The values in this table were calculated, not taken from elsewhere: Debye temperature and bulk modulus for 7 crystals that contain germanium, from MACE-MPA-0 runs in MACE 0.3.16. I took the mean atomic mass directly from the formula, as it did not come out of the calculations.

```
crystal      structure  elastic Debye temperature (K)  mean atomic mass (u)  bulk modulus (GPa)
GeSnPb2          P-4m2                            107                 151.4                28.9
Ge2Pb2Te3Se       Pmmm                            198                 127.7                44.9
PdPtSiGe        Pmc2_1                            290                 100.6               143.8
Ge5Pb             P3m1                            228                  95.1                56.2
VW2SiGe5            Cm                            477                  90.0               160.6
HfTiCo4Ge4        Cmmm                            365                  75.3               175.5
NbW2Si5Ge           Cm                            577                  74.8               238.3
```

Crystals with a higher Debye temperature mostly had a higher bulk modulus as well. This did not hold for VW2SiGe5 compared with HfTiCo4Ge4. With a higher Debye temperature of 477 K against 365 K, VW2SiGe5 still had a lower bulk modulus, 160.6 GPa against 175.5 GPa.